Listed in this table are 11 point defects in crystals that contain tin, together with their maximum shift of a host atom and defect formation energy. All values were calculated with rVV10 using the unnamed plane-wave code.

| crystal | crystal structure | defect | max. shift of a host atom (Å) | defect formation energy (eV) |
|---|---|---|---|---|
| TaSn2Se4S2 | P3m1 | Se vacancy (site 2 of 4), cell of 35 atoms | 0.7 | 1.1 |
| GeSnSeS | Pm | S vacancy (next to 2 Ge and 1 Sn), cell of 31 atoms | 0.7 | 2.4 |
| PtSn3Se8 | P-3m1 | Sn interstitial, cell of 37 atoms | 0.5 | 0.1 |
| Sn2O3 | C2/m | O vacancy (site 1 of 3), cell of 29 atoms | 0.4 | 3.6 |
| GeSn5C4 | R3m | C vacancy (site 4 of 4), cell of 29 atoms | 0.2 | −0.9 |
| PbSnS2 | Amm2 | Sn-on-S antisite (1-fold site), cell of 24 atoms | 0.2 | 3.3 |
| TiSnSeS3 | P3m1 | Se-on-S antisite (site 1 of 6), cell of 36 atoms | 0.2 | 0.5 |
| Sn3Te4 | R-3m | Ne interstitial, cell of 29 atoms | 0.2 | 0.6 |
| Pt3SnSe4S4 | P2/m | S-on-Pt antisite (site 3 of 3), cell of 24 atoms | 0.1 | 2.4 |
| Hf2TaSnS8 | P3m1 | Sn-on-Hf antisite (site 1 of 2), cell of 48 atoms | 0.1 | 4.1 |
| Ti2Sn3Se4S6 | P3m1 | Se-on-S antisite (site 4 of 6), cell of 45 atoms | 0.0 | 0.4 |

For the crystals listed, knowledge of the defect formation energy gives little indication of the maximum shift of a host atom. The defects are neutral, and their energies refer to atoms exchanged with the pure elements.